### Calculated mean nearest-neighbour distance and surface energy for films with (110) faces that contain oxygen

The table below lists the mean nearest-neighbour distance and surface energy of 17 films with (110) faces that contain oxygen, all calculated with MACE-MPA-0 in MACE 0.3.16.

| crystal | crystal structure | film | mean nearest-neighbour distance (Å) | surface energy (J/m²) |
|---|---|---|---|---|
| Mg2P2O7(110) | C2/m | 10.0 Å | 1.63 | 0.456 |
| SiO2(110) | C222_1 | 4.4 Å | 1.64 | 0.573 |
| SiGeO4(110) | C222_1 | 5.1 Å | 1.67 | 0.554 |
| Mn2As2O7(110) | C2/m | 10.4 Å | 1.79 | 0.418 |
| TiO2(110) | I4_1/amd | 5.3 Å | 1.83 | 0.923 |
| Nb2O5(110) | C2/m | 7.3 Å | 1.85 | 0.583 |
| HfVO4(110) | I4_1md | 9.5 Å | 1.90 | 0.745 |
| LiTiO2(110) | P4/mmm | 10.5 Å | 2.01 | 0.472 |
| HfSnO4(110) | I4_1md | 7.2 Å | 2.03 | 1.104 |
| K2Zn6O7(110) | P4_2/mnm | 7.7 Å | 2.03 | 0.800 |
| SnO2(110) | rutile | 6.8 Å | 2.03 | 0.945 |
| MgO(110) | rock salt | 11.9 Å | 2.07 | 1.977 |
| Mg2ZnCdO4(110) | P4mm | 11.0 Å | 2.10 | 0.504 |
| Sr2SnO4(110) | Cmce | 7.8 Å | 2.13 | 1.054 |
| Zn2SO(110) | P4/mmm | 9.5 Å | 2.17 | −0.209 |
| GdO(110) | zinc blende | 5.7 Å | 2.25 | 0.567 |
| Na2SeO(110) | P4/mmm | 4.1 Å | 2.42 | 0.362 |

Knowing the mean nearest-neighbour distance of a crystal in this table tells one little about its surface energy. MgO(110) has the highest surface energy in the table, at 1.977 J/m², while Zn2SO(110) has the lowest surface energy, at −0.209 J/m². The 3 crystals that contain tin have a mean surface energy of 1.034 J/m², compared with 0.623 J/m² for the rest.